Ran 14 crystals that contain tungsten in UPET with PET-MAD-S 1.6. The table lists the resulting mean nearest-neighbour distance and minimum optical phonon frequency.

```
crystal,structure,mean nearest-neighbour distance (Å),min. optical phonon at Γ (cm⁻¹)
CrW3O12,Pmm2,1.7655,-218.7
WTeO6,Pmm2,1.8625,-182.5
CaW6O18,P6/mmm,1.9250,-160.6
Na2TlWF6,Fm-3m,2.3120,-149.3
TiCu2WO6,R-3,1.9467,-99.7
W3GeO8,Pmmm,1.9327,60.5
Ti2TaAl10W3,P4mm,2.7094,61.6
CaWS4,I4_1/a,2.3248,66.1
TaWO4,I-4m2,1.9920,76.2
W2Mo2BP,P2_1,2.2594,97.6
TiWN,P31m,2.0680,98.5
Nb2WGe6,C222,2.6495,112.0
NbWPC,Pmma,2.2419,117.2
W2Si3Ge,Cm,2.5981,133.1
```

Where the mean nearest-neighbour distance is larger, the minimum optical phonon frequency is mostly higher as well. Not all pairs follow. For Ti2TaAl10W3, mean nearest-neighbour distance is 2.7094 Å and minimum optical phonon frequency is 61.6 cm⁻¹. For NbWPC, mean nearest-neighbour distance is 2.2419 Å and minimum optical phonon frequency is 117.2 cm⁻¹. So the larger mean nearest-neighbour distance comes with the lower minimum optical phonon frequency here. A further exception is Na2TlWF6 versus TaWO4. Na2TlWF6 has mean nearest-neighbour distance 2.3120 Å and minimum optical phonon frequency -149.3 cm⁻¹. TaWO4 has mean nearest-neighbour distance 1.9920 Å and minimum optical phonon frequency 76.2 cm⁻¹. The larger mean nearest-neighbour distance goes with the lower minimum optical phonon frequency here too. The 6 crystals that contain oxygen average -87.5 cm⁻¹ in minimum optical phonon frequency. The others average 67.1 cm⁻¹.

Negative values in the phonon table are imaginary frequencies. The structure is not stable in this form.